On the mean nearest-neighbour distance and work function of films that contain indium

Listed below are the mean nearest-neighbour distance and work function of 19 films that contain indium, each of them calculated at the PBE level with the unnamed code.

| crystal | crystal structure | film | mean nearest-neighbour distance (Å) | work function (eV) |
|---|---|---|---|---|
| AlIn5Cd(100) | – | 12 Å, Cd at the surface | 3.083 | 3.88 |
| In2Ag(101) | I4/mcm | 4.4 Å | 2.911 | 4.02 |
| Sc3GaIn2N6(100) | C2/m | 9.7 Å | 2.102 | 4.24 |
| Ga2InAu2(0001) | P6_3/mmc | 13.2 Å | 2.661 | 4.06 |
| In5Sb3N2(110) | – | 12 Å, N at the surface | 2.442 | 4.02 |
| InAuPdSn(11-20) | – | 8 Å, In at the surface | 2.744 | 4.17 |
| In4CuAg(100) | I422 | 13.7 Å | 2.809 | 3.94 |
| AlIn5Sn(100) | – | 12 Å, Sn at the surface | 3.051 | 3.96 |
| YScInN3(100) | Imm2 | 8.4 Å | 2.215 | 3.80 |
| ScNbInC(10-10) | P6_3mc | 14.1 Å | 2.399 | 3.35 |
| In3Ni2(0001) | P-3m1 | 21.5 Å | 2.661 | 4.15 |
| In3AsP2(110) | P4mm | 11.3 Å | 2.597 | 4.24 |
| Ca2InN(001) | Cmcm | 10.0 Å | 2.511 | 3.24 |
| AlIn6(100) | C2/m | 11.7 Å | 3.133 | 3.86 |
| In2SbP(11-20) | – | 8 Å, P at the surface | 2.760 | 4.13 |
| InSb(100) | I-4m2 | 9.0 Å | 3.037 | 4.44 |
| Al3In2(0001) | – | 12 Å, In at the surface | 2.840 | 3.66 |
| MgIn5(10-10) | – | 10 Å, In at the surface | 3.230 | 3.94 |
| Al2InPd6Sb3(100) | – | 8 Å, Al at the surface | 2.661 | 4.59 |

- For the crystals considered here, knowing the work function says little about the mean nearest-neighbour distance, as no consistent relation between them can be seen.
- The largest work function in the table is found for Al2InPd6Sb3(100), namely 4.59 eV, and the smallest for Ca2InN(001), namely 3.24 eV.
- Taken as a group, the 4 crystals that contain antimony show a mean work function of 4.29 eV, compared with 3.90 eV for the others.